**Crystals of three elements: density and volume per atom**

Calculations with r2SCAN+rVV10, carried out in VASP, provide the density and volume per atom of the 9 crystals of three elements listed in the table below. The mean atomic mass requires no calculation. It is obtained from the formula of each crystal.

```
crystal,structure,density (g/cm³),volume per atom (Å³),mean atomic mass (u)
TaW3Se8,Imm2,9.0,21.0,114
MnCo2Ge,Heusler,8.9,11.4,61
Sn2TeSe,P4/mmm,6.3,29.3,111
LaHS,P4/nmm,5.3,18.0,57
SrSnBr4,P4/nmm,4.7,31.2,88
GeSb2S4,R-3m,4.7,22.6,63
Ti2GeO2,I-4m2,4.2,15.9,40
CrPS4,C2/m,2.9,20.2,35
LiHF2,R-3m,2.4,8.1,11
```

The mean atomic mass and the volume per atom tend to increase together: crystals with a higher mean atomic mass mostly show a larger volume per atom. Compared with CrPS4, MnCo2Ge has the higher mean atomic mass (61 u against 35 u) and nevertheless the smaller volume per atom (11.4 Å³ against 20.2 Å³), contrary to the tendency. The volume per atom ranges from 8.1 Å³ for LiHF2 to 31.2 Å³ for SrSnBr4.